Density and elastic constant C12 of selected crystals that contain silicon

For 12 crystals that contain silicon, the density and elastic constant C12 given below were computed with UPET at the PET-OMat-S level.

| crystal | structure | density (g/cm³) | C12 (GPa) |
|---|---|---|---|
| Fe3Si | Cu3Au type | 7.120 | 163 |
| MnSi | P2_13 | 5.965 | 74 |
| Si9Ge | I-4 | 2.611 | 45 |
| Zr3Co3SiGe2 | P-6 | 7.505 | 102 |
| K2SiF6 | Fm-3m | 2.597 | 15 |
| Si5Ge2C3 | I-4m2 | 3.780 | 82 |
| YTaBe2Si2 | P-3m1 | 6.403 | 57 |
| Ni7Si2Ge2 | P3m1 | 7.688 | 183 |
| CoW2Si3Ge3 | I4mm | 9.556 | 128 |
| Zn2SiSnP4 | I-4 | 3.930 | 50 |
| ZrCo2Si6 | P-3m1 | 4.709 | 115 |
| Ti4Co7Si3Ge3 | R3m | 6.925 | 107 |

Among the crystals considered, CoW2Si3Ge3 has the highest density (9.556 g/cm³), while K2SiF6 has the lowest (2.597 g/cm³). With some exceptions, the crystals with a higher density also show a higher elastic constant C12. This tendency is not without exceptions. Although Zr3Co3SiGe2 has the higher density (7.505 g/cm³ against 4.709 g/cm³ for ZrCo2Si6), its elastic constant C12 of 102 GPa is lower than that of ZrCo2Si6, 115 GPa. Averaged over the 4 crystals that contain cobalt, the density is 7.174 g/cm³. The other crystals average 5.012 g/cm³.

The present calculations do not address whether each of these crystals can be prepared, and certain of them are purely hypothetical.